### A table of band gap and effective hole mass for crystals of three elements

For this part of the report we calculated the band gap and effective hole mass of 20 crystals of three elements using r2SCAN in VASP, and the results are collected in the table.

```
crystal	structure	band gap (eV)	hole mass (mₑ)
ScAl3N4	P-43m	3.7	2.01
Y3Si6N11	P4bm	3.5	1.55
TaAlO4	P-4m2	3.5	1.02
La2Ti2O7	Cmc2_1	3.3	3.80
RbLuS2	R-3m	2.7	0.53
RbICl2	R-3m	2.4	1.35
TlPbBr3	I4/mcm	2.4	0.27
Hg2IF	I4mm	2.2	0.72
MgSc2S4	spinel	2.0	0.59
K3SbSe4	R3c	1.8	1.31
Y2Mg3As4	P-43m	1.6	0.52
Ca4H7F	P-43m	1.5	0.40
ZnSiAs2	I-42d	1.4	0.18
Rb4HgP2	R-3m	1.1	2.05
Sc5Al3N8	C2/m	0.9	0.44
Al4SbP3	P-43m	0.9	0.30
GaInS2	R3m	0.7	0.35
HfSiC2	Pmc2_1	0.6	0.44
KSnSb	P6_3mc	0.5	0.29
Si5Ge3Sn2	Cm	0.3	0.15
```

La2Ti2O7 comes out with the largest effective hole mass in the table, 3.80 mₑ, while Si5Ge3Sn2 has the smallest, 0.15 mₑ. When we compare the effective hole mass with the band gap, we see that a larger effective hole mass usually comes with a larger band gap.

Rb4HgP2 and RbLuS2 depart from this pattern. The effective hole mass is larger for Rb4HgP2 (2.05 mₑ) than for RbLuS2 (0.53 mₑ), yet the band gap of Rb4HgP2, at 1.1 eV, is smaller than the 2.7 eV found for RbLuS2. Although ScAl3N4 and Rb4HgP2 are very close in effective hole mass, at 2.01 mₑ and 2.05 mₑ, their band gaps of 3.7 eV and 1.1 eV are far apart.